The table lists the volume per atom, Poisson's ratio, transverse speed of sound and shear modulus of 9 crystals that contain germanium. All values were calculated with MACE-MPA-0 in MACE.

| crystal | structure | volume per atom (Å³) | Poisson's ratio | transverse speed of sound (km/s) | shear modulus (GPa) |
|---|---|---|---|---|---|
| Si14GeC | Pm | 19.26 | 0.2581 | 4.18 | 45 |
| Co3PtSi3Ge | Pm | 12.95 | 0.2965 | 3.15 | 84 |
| GeSn6C5 | P31m | 18.10 | 0.3261 | 2.58 | 43 |
| ZnFe6Ge | P2/m | 12.47 | 0.3579 | 2.43 | 46 |
| MgZnGeS4 | Imma | 19.99 | 0.3685 | 2.36 | 19 |
| Ge3SnTe2Se2 | C2/m | 25.97 | 0.2780 | 2.10 | 26 |
| Zn2SiGeSb4 | Pc | 28.87 | 0.3332 | 1.88 | 18 |
| Ge3Pb | Cm | 27.47 | 0.3503 | 1.59 | 16 |
| Sc2FeGe2Sn4 | I4/mmm | 21.71 | 0.4473 | 1.05 | 7 |

As a rule, the volume per atom is smaller where the shear modulus is higher. The rule is not strict. Compare Zn2SiGeSb4 and Sc2FeGe2Sn4. The shear modulus of Zn2SiGeSb4 is higher: 18 GPa against 7 GPa. But its volume per atom is larger: 28.87 Å³ against 21.71 Å³.